## Calculated density and band gap of crystals that contain zinc

The table lists the density and band gap of 10 crystals that contain zinc. All values were calculated with vdW-DF3-opt2 in Quantum ESPRESSO.

| crystal | density (g/cm³) | band gap (eV) |
|---|---|---|
| ZnCd3O4 (Pm-3m) | 7.700 | 0.0 |
| ZnCdO2 (P4/mmm) | 7.385 | 0.0 |
| Zn2AlCu5 (I4/mmm) | 8.030 | 0.0 |
| Zn3CdO4 (Pm-3m) | 7.089 | 0.0 |
| ZnCuO2 (P4/mmm) | 6.963 | 0.0 |
| Zn3Al3SbAs2Se3 (Cm) | 4.521 | 0.8 |
| ZnTe (wurtzite) | 5.603 | 1.1 |
| Zn2SeS (P-4m2) | 4.750 | 1.4 |
| ZnMoO4 (I4_1/a) | 5.553 | 1.6 |
| ZnS (wurtzite) | 4.134 | 2.0 |

No crystal in the table exceeds the density of Zn2AlCu5, which is 8.030 g/cm³. None falls below that of ZnS, which is 4.134 g/cm³. The density and the band gap tend to move in opposite directions. This holds for most entries. Compare ZnMoO4 with Zn3Al3SbAs2Se3. ZnMoO4 has the higher density of the two, 5.553 g/cm³ against 4.521 g/cm³. Its band gap is still larger, 1.6 eV against 0.8 eV. This pair is an exception. Taken together, the 3 crystals that contain cadmium average 7.391 g/cm³ in density. The remaining crystals average 5.651 g/cm³.